The maximum atomic spin moment and band gap of 8 crystals that contain manganese are shown below. They were computed with VASP at the HSE06 level. The crystal structures had been relaxed with PBE before these calculations.

```json
[
  {"crystal": "LiMnF3", "structure": "R-3c", "max. spin moment of an atom (μB)": 4.652, "band gap (eV)": 4.46},
  {"crystal": "Li2MnFeAs2O8", "structure": "Pmc2_1", "max. spin moment of an atom (μB)": 4.610, "band gap (eV)": 2.44},
  {"crystal": "Na2MnCl4", "structure": "Pbam", "max. spin moment of an atom (μB)": 4.575, "band gap (eV)": 5.06},
  {"crystal": "MnCdSe2", "structure": "P3m1", "max. spin moment of an atom (μB)": 4.530, "band gap (eV)": 1.50},
  {"crystal": "V3MnAg2O8", "structure": "R3m", "max. spin moment of an atom (μB)": 4.492, "band gap (eV)": 1.88},
  {"crystal": "MgMnS2", "structure": "Cm", "max. spin moment of an atom (μB)": 4.485, "band gap (eV)": 2.32},
  {"crystal": "Mn2PI", "structure": "Cm", "max. spin moment of an atom (μB)": 4.274, "band gap (eV)": 1.88},
  {"crystal": "MnHgPb2O4", "structure": "P4/mmm", "max. spin moment of an atom (μB)": 2.910, "band gap (eV)": 1.31}
]
```

LiMnF3 has the largest maximum atomic spin moment in the table (4.652 μB). The smallest belongs to MnHgPb2O4 (2.910 μB). The table shows a tendency. The larger the band gap, the larger the maximum atomic spin moment, in most cases. MgMnS2 and MnCdSe2 are an exception. MgMnS2 has the larger band gap (2.32 eV against 1.50 eV). Yet its maximum atomic spin moment is smaller, at 4.485 μB against 4.530 μB. The 3 crystals that contain oxygen have a mean maximum atomic spin moment of 4.004 μB. The others have a mean of 4.503 μB.